For 7 crystals of space group Imm2 that contain bismuth, the formation energy, lattice parameter a and net spin moment per atom were calculated with PBE+U. The calculations were run in VASP, and the results are collected in the table.

| crystal | formation energy (eV/atom) | a (Å) | net moment per atom (μB) |
|---|---|---|---|
| Mn2Pb4Bi2O13 | -1.535 | 7.527 | 0.3 |
| Fe2Pb4Bi2O13 | -1.401 | 7.388 | 0.4 |
| FeNiBi2O8 | -1.259 | 6.801 | 0.5 |
| VNiBi2O8 | -1.575 | 6.791 | 0.0 |
| V2BiSbO8 | -2.063 | 6.669 | 0.0 |
| Cs2V2Bi2O7 | -1.938 | 6.125 | 0.3 |
| Ca3EuBi16 | -0.285 | 5.254 | 0.4 |

When the lattice parameter a and the net spin moment per atom are compared across the table, no consistent relation is found. Of all crystals in the table, Ca3EuBi16 has the smallest lattice parameter a (5.254 Å) and Mn2Pb4Bi2O13 the largest (7.527 Å). FeNiBi2O8 and VNiBi2O8 have nearly the same lattice parameter a (6.801 Å and 6.791 Å) but clearly different net spin moment per atom values (0.5 μB and 0.0 μB).